Calculated mean nearest-neighbour distance and density of crystals of space group Cmmm

This table gives the mean nearest-neighbour distance and density for 10 crystals of space group Cmmm. The values come from calculations with MACE-MPA-0, done in MACE. The mean atomic mass depends only on the formula, not on the calculations.

| crystal | mean nearest-neighbour distance (Å) | mean atomic mass (u) | density (g/cm³) |
|---|---|---|---|
| Ba2YNi4O8 | 2.08 | 48.42 | 5.8 |
| Ge3SnO4 | 2.40 | 50.07 | 5.7 |
| BaSrZr2O6 | 2.25 | 50.34 | 5.6 |
| Ba2YCu4O8 | 2.06 | 49.72 | 5.9 |
| ZnFe5 | 2.48 | 57.43 | 7.9 |
| TiTa | 2.83 | 114.41 | 10.8 |
| Ta3WC4 | 2.22 | 96.84 | 14.6 |
| CrSnO4 | 1.96 | 39.12 | 5.7 |
| VCrO4 | 1.91 | 27.82 | 4.5 |
| BiPSe2O2 | 2.10 | 71.65 | 6.1 |

Crystals with a larger mean nearest-neighbour distance mostly have a higher mean atomic mass as well. There are exceptions. Compare Ge3SnO4 with BiPSe2O2. The mean nearest-neighbour distance is larger for Ge3SnO4 (2.40 Å) than for BiPSe2O2 (2.10 Å). Still, the mean atomic mass of Ge3SnO4 is lower, at 50.07 u against 71.65 u.

The tendency also fails for ZnFe5 and Ta3WC4. Of the two, ZnFe5 has the larger mean nearest-neighbour distance, 2.48 Å against 2.22 Å. Even so, its mean atomic mass of 57.43 u is lower than the value of 96.84 u for Ta3WC4. Of all crystals in the table, TiTa has the largest mean nearest-neighbour distance, at 2.83 Å. The smallest mean nearest-neighbour distance belongs to VCrO4, at 1.91 Å. BaSrZr2O6 and Ta3WC4 are close in mean nearest-neighbour distance (2.25 Å, 2.22 Å). They differ clearly in mean atomic mass (50.34 u, 96.84 u).